The table below collects the band gap, density and formation energy of 7 crystals of space group Cmc2_1, all of which were calculated at the r2SCAN+rVV10 level with VASP 6.6.1.

\begin{tabular}{lrrr}
\hline
crystal & band gap (eV) & density (g/cm³) & formation energy (eV/atom) \\
\hline
SnTe & 0.355 & 6.3 & -0.2639 \\
Sn4Te3S & 0.625 & 6.0 & -0.3198 \\
GeSn3Se4 & 0.964 & 5.9 & -0.4049 \\
SiTe & 0.649 & 4.5 & -0.0167 \\
Na2Se3 & 0.807 & 3.9 & -0.7864 \\
Na2Se2S & 0.992 & 3.4 & -0.7894 \\
Na2S3 & 1.491 & 2.3 & -0.8827 \\
\hline
\end{tabular}

Taken together, the entries show the band gap falling as the formation energy grows in most cases, so that a higher formation energy mostly goes with a smaller band gap. One pair that goes against it is GeSn3Se4 and Na2Se3. Although GeSn3Se4 has the higher formation energy, -0.4049 eV/atom compared with -0.7864 eV/atom, its band gap of 0.964 eV is larger than the 0.807 eV of Na2Se3. Na2S3 has the lowest formation energy in the table, -0.8827 eV/atom, whereas that of SiTe, -0.0167 eV/atom, is the highest.